Here are 11 films with (11-20) faces with their ionisation energy, surface energy and band gap, all calculated with PBEsol+D3(BJ) in SIESTA.

```
crystal          crystal structure   film  ionisation energy (eV)  surface energy (J/m²)  band gap (eV)
Zn2AsBr(11-20)                 R3m  6.1 Å                    5.22                   0.55           1.63
ZnCdSe2(11-20)                 R3m  4.1 Å                    5.76                   0.58           2.36
Cd2HgS3(11-20)                P3m1  4.1 Å                    5.69                   0.59           2.02
CdZnS2(11-20)                 P3m1  7.9 Å                    6.26                   0.66           2.41
RbLaF4(11-20)                 R-3m  6.2 Å                    6.67                   0.68           5.98
CdS(11-20)                wurtzite  6.2 Å                    6.00                   0.70           2.26
MgHgS2(11-20)                  R3m  6.1 Å                    5.79                   0.74           1.97
Zn3Cd2S5(11-20)                R3m  5.9 Å                    6.16                   0.76           2.54
KBiS2(11-20)                  R-3m  6.2 Å                    4.18                   0.89           0.79
Sr2IN(11-20)                  R-3m  7.9 Å                    2.47                   0.90           1.30
AlInP2(11-20)                  R3m  8.1 Å                    5.44                   1.05           1.33
```

The band gap ranges from 0.79 eV for KBiS2(11-20) up to 5.98 eV for RbLaF4(11-20). As a rule, though not a strict one, a crystal with a larger band gap also has a higher ionisation energy. Compare Zn2AsBr(11-20) with AlInP2(11-20). The band gap is 1.63 eV for Zn2AsBr(11-20) and 1.33 eV for AlInP2(11-20). The ionisation energy is 5.22 eV and 5.44 eV. So Zn2AsBr(11-20) has the larger band gap and yet the lower ionisation energy.